# Calculated minimum direct gaps for crystals that contain nitrogen

For 10 crystals that contain nitrogen, minimum direct gaps were calculated with PBEsol in Quantum ESPRESSO 7.5. The table sums up what came out. The crystal structures had been relaxed beforehand with PBE. Mean atomic mass is listed for reference only. It comes from the formula, not from the calculations.

| crystal | minimum direct gap (eV) | mean atomic mass (u) |
|---|---|---|
| MgGe2PbN4 (Cm) | 1.39 | 54.1 |
| Hf3Si3N8 (R3) | 2.71 | 52.3 |
| AlIn2AsN4 (Pm) | 0.52 | 48.4 |
| Al2GaInN4 (P-4m2) | 1.55 | 36.8 |
| HfSi5N8 (I-4) | 3.31 | 30.8 |
| ScAl2GaN4 (Cm) | 3.09 | 28.1 |
| GaAl3N4 (Pm) | 3.33 | 25.8 |
| Al5GaN6 (Cm) | 3.50 | 24.1 |
| MgSiN2 (I-42d) | 3.57 | 20.1 |
| BeSiN2 (I-42d) | 3.42 | 16.3 |

- Sorting by mean atomic mass mostly sorts by minimum direct gap in reverse: crystals with a higher mean atomic mass generally show a smaller minimum direct gap.
- MgGe2PbN4 and AlIn2AsN4 are a case where it does not hold. MgGe2PbN4 has 54.1 u for mean atomic mass and AlIn2AsN4 has 48.4 u, yet the minimum direct gap of MgGe2PbN4 is larger, at 1.39 eV against 0.52 eV.
- The minimum direct gap is largest for MgSiN2, at 3.57 eV, and smallest for AlIn2AsN4, at 0.52 eV.
- Averaged over the 4 crystals that contain silicon, the minimum direct gap is 3.25 eV. The others average 2.23 eV.

Whether all of these crystals can be made is not something these calculations reveal, and some of them have only been described on paper.